Table of minimum direct gaps for crystals of three elements

Here are minimum direct gaps for 6 crystals of three elements. The calculations used PBE and were carried out in SIESTA 5.4.2. The input structures had been relaxed with LDA. The mean atomic mass is not a result of the calculations. It follows from the formula.

<table>
<tr><th>crystal</th><th>structure</th><th>minimum direct gap (eV)</th><th>mean atomic mass (u)</th></tr>
<tr><td>InHO2</td><td>Pmn2_1</td><td>2.218</td><td>36.96</td></tr>
<tr><td>Ga3AlAs4</td><td>Cm</td><td>0.947</td><td>66.98</td></tr>
<tr><td>In2Si3O9</td><td>P6_3/mcm</td><td>2.355</td><td>32.71</td></tr>
<tr><td>NaNbO3</td><td>Pna2_1</td><td>2.619</td><td>32.78</td></tr>
<tr><td>CaMoO4</td><td>I4_1/a</td><td>3.301</td><td>33.34</td></tr>
<tr><td>ZrWO5</td><td>I4mm</td><td>1.330</td><td>50.72</td></tr>
</table>

Where the mean atomic mass is higher, the minimum direct gap is usually smaller. CaMoO4 and In2Si3O9 are one exception to this. The mean atomic mass of CaMoO4 is higher (33.34 u against 32.71 u). Its minimum direct gap is larger (3.301 eV against 2.355 eV).